**Calculated maximum atomic spin moment and maximum gap near the Fermi level across point defects in crystals that contain germanium**

Using GPAW with HSE06@PBE, we calculated the maximum atomic spin moment and maximum gap near the Fermi level of 6 point defects in crystals that contain germanium, and the results are collected in the table. Structures used here were relaxed beforehand with PBEsol.

| crystal | crystal structure | defect | max. spin moment of an atom (μB) | max. gap near the Fermi level (eV) |
|---|---|---|---|---|
| GeO2 | P4_2/mnm | P-doped, −2% biaxial strain in the (001) plane, cell of 24 atoms | 0.304 | 1.3 |
| SiGeN2O | P2_1 | 16.7% F | 0.220 | 2.2 |
| MgGeN2 | P3m1 | Mg vacancy, cell of 35 atoms | 0.205 | 1.2 |
| Si3Ge3N8 | Pm | 6.25% O | 0.200 | 2.2 |
| Si5GeN8 | I-4 | N interstitial, cell of 29 atoms | 0.185 | 1.6 |
| GeSnS4 | I-4 | Bi-doped, cell of 30 atoms | 0.113 | 1.4 |

Here, maximum gap near the Fermi level and maximum atomic spin moment show no consistent connection. Mean maximum gap near the Fermi level: 2.0 eV for the 3 crystals that contain silicon, 1.3 eV for the others.